We collect here the band gap and mean nearest-neighbour distance of 17 crystals that contain oxygen. Each value was computed with AM05 using VASP 6.6.1.

| crystal | structure | band gap (eV) | mean nearest-neighbour distance (Å) |
|---|---|---|---|
| Be4SO3 | P-43m | 2.5 | 1.752 |
| CoPtO2 | R-3m | 0.0 | 1.910 |
| AlInO3 | cubic perovskite | 0.0 | 1.993 |
| ZnO | P4_2/mmc | 0.0 | 2.008 |
| Zn3SnO4 | P3m1 | 0.0 | 2.010 |
| LaScTa2O8 | C222 | 2.4 | 2.012 |
| CaLa2MnO6 | R-3 | 1.7 | 2.032 |
| LaCoO3 | cubic perovskite | 0.0 | 2.046 |
| CaAsO3 | Fm-3m | 0.4 | 2.046 |
| Li2ZrO3 | C2/c | 3.9 | 2.077 |
| Zn2SO | P-4m2 | 0.6 | 2.097 |
| TiTaPb2O6 | P4/mmm | 0.0 | 2.130 |
| ZrTaPb2O6 | P4/mmm | 0.0 | 2.190 |
| Cu2O | antifluorite | 0.0 | 2.196 |
| PaBaO3 | cubic perovskite | 0.0 | 2.406 |
| La3AlO | Pm-3m | 0.0 | 2.692 |
| Rb2O | antifluorite | 1.5 | 2.934 |

Across the table, the mean nearest-neighbour distance is largest for Rb2O and smallest for Be4SO3. The two values are 2.934 Å and 1.752 Å. Knowing the band gap of a crystal in this table says little about its mean nearest-neighbour distance.